Oxygen interstitials in crystals that contain nitrogen: defect formation energy and maximum shift of a host atom

Below, defect formation energy and maximum shift of a host atom for 9 oxygen interstitials in crystals that contain nitrogen. All of it was calculated in SevenNet at the SevenNet-l3i5 level.

```
crystal,crystal structure,defect,defect formation energy (eV),max. shift of a host atom (Å)
CaCN2,R-3m,"O interstitial, cell of 33 atoms",0.4,0.900
ScGa5N6,R3,"O interstitial, cell of 25 atoms",0.9,0.665
SiGe5N8,R-3m,"O interstitial, cell of 29 atoms",2.0,0.657
GaInN2,P3m1,"O interstitial, cell of 37 atoms",0.3,0.654
HfTi3N4,Pm-3m,"O interstitial, cell of 33 atoms",0.0,0.492
ZrTi4N5,I4/m,"O interstitial, cell of 31 atoms",0.6,0.448
Ti4CN3,Cmmm,"O interstitial, cell of 33 atoms",0.8,0.302
ZrHfCN,R3m,"O interstitial, cell of 29 atoms",-0.9,0.300
TaNb2N3,P-6m2,"O interstitial, +1.5% biaxial strain in the (0001) plane, cell of 25 atoms",1.4,0.220
```

The highest defect formation energy belongs to the O interstitial in SiGe5N8, at 2.0 eV, and the lowest defect formation energy to the O interstitial in ZrHfCN, at -0.9 eV. Plot defect formation energy against maximum shift of a host atom for this set and you get a scatter without an obvious trend. Same maximum shift of a host atom roughly, 0.302 Å for the O interstitial in Ti4CN3 and 0.300 Å for the O interstitial in ZrHfCN, but a clear gap in defect formation energy, 0.8 eV against -0.9 eV. The 3 crystals that contain carbon have a mean defect formation energy of 0.1 eV. For the others it is 0.9 eV. The defects are neutral, and their energies refer to atoms exchanged with the pure elements.